Calculated values of density, minimum direct gap and mean nearest-neighbour distance for crystals of space group R-3m

Using VASP 6.6.1 with TPSS, the density, minimum direct gap and mean nearest-neighbour distance were calculated for 7 crystals of space group R-3m, and the table below presents them side by side. While the other values are calculated, the mean atomic mass simply follows from the chemical formula of each crystal.

```
crystal,density (g/cm³),minimum direct gap (eV),mean atomic mass (u),mean nearest-neighbour distance (Å)
KYO2,4.08,4.40,40,2.436
InAlN2,6.64,2.14,42,2.150
Zr3Hf2O10,7.98,3.77,53,2.194
GaInN2,7.86,0.73,53,2.204
Mg6Sb3As,3.48,0.38,59,2.750
SiSn,4.41,0.47,73,2.487
Ge5Te3Se2,5.97,0.39,90,2.916
```

The table suggests that the mean nearest-neighbour distance follows the mean atomic mass in the same direction, so that a higher mean atomic mass generally goes along with a larger mean nearest-neighbour distance. Compare Zr3Hf2O10 with KYO2: Zr3Hf2O10 has the higher mean atomic mass, 53 u against 40 u, while its mean nearest-neighbour distance of 2.194 Å is smaller than the 2.436 Å of KYO2. The two ends of the table in mean nearest-neighbour distance are Ge5Te3Se2, with 2.916 Å, and InAlN2, with 2.150 Å, the former having the largest mean nearest-neighbour distance and the latter the smallest mean nearest-neighbour distance.